The following 10 crystals of space group P3m1 that contain antimony are listed with their minimum direct gaps, as calculated in GPAW with r2SCAN. The calculations use structures relaxed earlier with PBE. Mean atomic mass: from the formula, not from the calculations.

```json
[
  {"crystal": "K2Pb2SbP", "minimum direct gap (eV)": 0.44, "mean atomic mass (u)": 107.6},
  {"crystal": "Al2GaSb3", "minimum direct gap (eV)": 0.75, "mean atomic mass (u)": 81.5},
  {"crystal": "ScAlSb2", "minimum direct gap (eV)": 1.50, "mean atomic mass (u)": 78.9},
  {"crystal": "K2Sn2SbP", "minimum direct gap (eV)": 0.37, "mean atomic mass (u)": 78.1},
  {"crystal": "Al4Ga2Sb4AsP", "minimum direct gap (eV)": 0.47, "mean atomic mass (u)": 70.0},
  {"crystal": "Al3Sb2As", "minimum direct gap (eV)": 0.76, "mean atomic mass (u)": 66.6},
  {"crystal": "GaSbN2", "minimum direct gap (eV)": 0.78, "mean atomic mass (u)": 54.9},
  {"crystal": "Al8Sb3As3P2", "minimum direct gap (eV)": 0.51, "mean atomic mass (u)": 54.2},
  {"crystal": "Al2SbP", "minimum direct gap (eV)": 0.63, "mean atomic mass (u)": 51.7},
  {"crystal": "K2Mg2SbP", "minimum direct gap (eV)": 0.44, "mean atomic mass (u)": 46.6}
]
```

No clear connection between mean atomic mass and minimum direct gap is apparent here. Minimum direct gap: maximum 1.50 eV (ScAlSb2), minimum 0.37 eV (K2Sn2SbP). The mean minimum direct gap is 0.48 eV among the 6 crystals that contain phosphorus and 0.95 eV among the others. Whether each crystal can be synthesized is not established by these calculations, and some are known only on paper.